# The band gaps of crystals of space group P3m1 that contain selenium from calculation

Below are the band gaps of 7 crystals of space group P3m1 that contain selenium, obtained from SCAN calculations in VASP 6.6.1. All structures were first relaxed with r2SCAN and then used for these calculations. The mean atomic mass is independent of the calculations, being determined by the formula.

| crystal | band gap (eV) | mean atomic mass (u) |
|---|---|---|
| Cd4Hg2TeSe5 | 0.0 | 114 |
| Sb8TeSe3 | 0.0 | 112 |
| Hg3Te2Se | 0.0 | 156 |
| Cd3Te2Se | 0.6 | 112 |
| Zn3Te2Se | 0.9 | 88 |
| Zn2CdSe3 | 1.2 | 80 |
| Mg3Te2Se | 2.4 | 68 |

Along the series Zn3Te2Se 0.9 eV, Cd3Te2Se 0.6 eV, Hg3Te2Se 0.0 eV, only one element changes, moving down a group, and the band gap falls at each step. Ordered by mean atomic mass, the crystals fall roughly into the reverse order of band gap.